# Films that contain gallium compared by ionisation energy and band gap

The values in the following table, the ionisation energy and band gap of 17 films that contain gallium, were obtained from PBE+D3(BJ) calculations in CP2K. Before these calculations, the structures were relaxed with PBE, which is not the method used for the values themselves.

| crystal | crystal structure | film | ionisation energy (eV) | band gap (eV) |
|---|---|---|---|---|
| Ga2InSb3(010) | Imm2 | 20.2 Å | 4.439 | 0.250 |
| GaInSb2(11-20) | R3m | 6.8 Å | 4.628 | 0.191 |
| Al2Ga2C3(11-20) | R-3m | 5.0 Å | 4.719 | 0.290 |
| AlGa2SbAs2(100) | I-4m2 | 8.4 Å | 4.781 | 0.801 |
| Ga2In3As5(010) | Cm | 8.5 Å | 4.811 | 0.922 |
| GaAs(110) | zinc blende | 18.3 Å | 4.848 | 0.603 |
| GaIn2AsP2(010) | Imm2 | 6.2 Å | 5.006 | 0.381 |
| Ga2CS(11-20) | R3m | 8.8 Å | 5.021 | 0.662 |
| Ga2SbAs(11-20) | R3m | 4.2 Å | 5.029 | 1.199 |
| GaInAs2(11-20) | P3m1 | 6.3 Å | 5.106 | 0.905 |
| Al2Ga3As3P2(11-20) | R3m | 8.0 Å | 5.239 | 1.147 |
| GaInN2(100) | Pmn2_1 | 5.1 Å | 5.325 | 0.557 |
| GaInAsN(11-20) | P3m1 | 3.8 Å | 5.329 | 1.697 |
| Ga3AlAs4(010) | Cm | 6.1 Å | 5.369 | 0.896 |
| GaIn4P5(11-20) | R3m | 8.3 Å | 5.395 | 1.333 |
| GaN(110) | zinc blende | 6.4 Å | 5.731 | 1.500 |
| AlGaO3(11-20) | R-3 | 9.9 Å | 7.167 | 2.142 |

On the whole, the ionisation energy is higher where the band gap is larger, although the rule is not strict. Ga2In3As5(010) and GaInN2(100) provide a counterexample. The band gap of Ga2In3As5(010) is larger (0.922 eV against 0.557 eV), but the ionisation energy of Ga2In3As5(010) is lower (4.811 eV against 5.325 eV). The ionisation energy ranges from 4.439 eV for Ga2InSb3(010) up to 7.167 eV for AlGaO3(11-20). Among the crystals, 4 contain antimony. Their ionisation energy averages 4.719 eV, while that of the others averages 5.313 eV.